**Computed band gaps of crystals of space group Pm that contain sulfur**

LDA calculations in GPAW 26.7.0 supplied the band gaps of the 12 crystals of space group Pm that contain sulfur in the following table. Mean atomic masses were obtained from the formulae rather than computed. Band gaps obtained with LDA tend to be smaller than the measured gaps.

\begin{tabular}{lrr}
\hline
crystal & mean atomic mass (u) & band gap (eV) \\
\hline
Cd8Se7S & 93 & 0.48 \\
Zr3HfPb4S12 & 83 & 0.91 \\
Cd8Se3S5 & 81 & 0.65 \\
MgZnCd4Se5S & 81 & 0.77 \\
CdCoSb2S2 & 80 & 0.00 \\
MgZnCd4Se3S3 & 73 & 0.94 \\
WMoS4 & 68 & 0.77 \\
MgZnCd4SeS5 & 65 & 1.22 \\
MgZnCd4S6 & 61 & 1.32 \\
Zn5Cd3S8 & 58 & 1.48 \\
Mg3Cd5S8 & 56 & 1.61 \\
Mg3Zn5S8 & 41 & 2.33 \\
\hline
\end{tabular}

The band gap ranges from 0.00 eV for CdCoSb2S2 to 2.33 eV for Mg3Zn5S8. The band gap and the mean atomic mass broadly run against each other: crystals whose band gap is larger mostly have a lower mean atomic mass. The tendency fails for Zr3HfPb4S12 relative to CdCoSb2S2: the band gap is larger for Zr3HfPb4S12 (0.91 eV, as against 0.00 eV), whereas the mean atomic mass is higher (83 u, as against 80 u).